## The mean nearest-neighbour distance, work function and surface energy of films with (001) faces

For this part of the work we calculated the mean nearest-neighbour distance, work function and surface energy of 9 films with (001) faces, using PBEsol as implemented in VASP 6.6.1, and the results are collected in the table below.

```
crystal	crystal structure	film	mean nearest-neighbour distance (Å)	work function (eV)	surface energy (J/m²)
MgAl4(001)	C2/m	18.7 Å	2.8359	4.3	1.18
LaS(001)	rock salt	14.5 Å	2.8510	2.3	0.66
Co2Ni3(001)	Immm	18.4 Å	2.4008	4.5	2.97
Cu(001)	fcc	5.4 Å	2.4922	4.8	1.79
Ti(001)	fcc	18.3 Å	2.8117	4.2	1.77
Ta(001)	bcc	8.3 Å	2.7493	3.8	2.76
Ta2NbSi6(001)	C222	19.7 Å	2.5725	4.3	2.65
TiSiGe(001)	C2/c	4.3 Å	2.5009	4.0	1.79
Zr2N(001)	rutile	4.9 Å	2.1200	3.4	2.38
```

Of all the entries, LaS(001) shows the largest mean nearest-neighbour distance, namely 2.8510 Å, and Zr2N(001) the smallest, namely 2.1200 Å. As the mean nearest-neighbour distance becomes larger, the surface energy generally becomes lower, though a few crystals may depart from this pattern. The comparison between Ta(001) and Cu(001) runs the other way. Although the mean nearest-neighbour distance of Ta(001) is larger, at 2.7493 Å against 2.4922 Å, its surface energy is higher, at 2.76 J/m² against 1.79 J/m².